## Results for single layers: band gap, electron affinity and ionisation energy

This table holds the band gap, electron affinity and ionisation energy of 11 single layers. All values were computed in GPAW 26.7.0 at the r2SCAN level. Before these calculations, the structures had been relaxed with LDA.

<table>
<tr><th>crystal</th><th>band gap (eV)</th><th>electron affinity (eV)</th><th>ionisation energy (eV)</th></tr>
<tr><td>ZnCd3Cl8</td><td>5.0</td><td>3.1</td><td>8.120</td></tr>
<tr><td>PbO</td><td>2.8</td><td>2.2</td><td>4.968</td></tr>
<tr><td>SnO</td><td>2.7</td><td>3.0</td><td>5.710</td></tr>
<tr><td>WMoSe4</td><td>1.7</td><td>3.7</td><td>5.393</td></tr>
<tr><td>Sn2Se3S</td><td>1.1</td><td>5.2</td><td>6.337</td></tr>
<tr><td>ZrHfSeS3</td><td>1.0</td><td>5.2</td><td>6.234</td></tr>
<tr><td>SnBi2Te4</td><td>0.9</td><td>4.2</td><td>5.095</td></tr>
<tr><td>SnSb2Te4</td><td>0.7</td><td>4.1</td><td>4.806</td></tr>
<tr><td>GeSnSe4</td><td>0.5</td><td>5.5</td><td>5.954</td></tr>
<tr><td>TiSnS4</td><td>0.2</td><td>6.3</td><td>6.527</td></tr>
<tr><td>CoSBr</td><td>0.2</td><td>5.6</td><td>5.744</td></tr>
</table>

Split by whether they contain sulfur, the crystals give mean band gaps of 0.6 eV (the 4 that do) and 2.0 eV (the rest). The electron affinity and the band gap tend to run against each other. A larger electron affinity usually comes with a smaller band gap. Compare Sn2Se3S and SnSb2Te4: the electron affinity is 5.2 eV for Sn2Se3S and 4.1 eV for SnSb2Te4, while the band gap is 1.1 eV and 0.7 eV. So here the larger electron affinity goes with the larger band gap.